### Mean nearest-neighbour distance and bulk modulus, calculated for elemental crystals

For 7 elemental crystals, mean nearest-neighbour distance and bulk modulus were calculated with PBE+D4 in CP2K, and the table gives the results.

| crystal | structure | mean nearest-neighbour distance (Å) | bulk modulus (GPa) |
|---|---|---|---|
| Na | bcc | 3.65 | 7.78 |
| Te | P3_221 | 2.94 | 36.08 |
| Se | P3_121 | 2.46 | 29.82 |
| Te | P3_121 | 2.94 | 38.48 |
| As | Pm-3m | 2.70 | 87.20 |
| Sb | Pm-3m | 3.09 | 60.41 |
| Bi | Pm-3m | 3.23 | 52.38 |

Bulk modulus ranges from 7.78 GPa for Na to 87.20 GPa for As. No clear link between bulk modulus and mean nearest-neighbour distance appears here.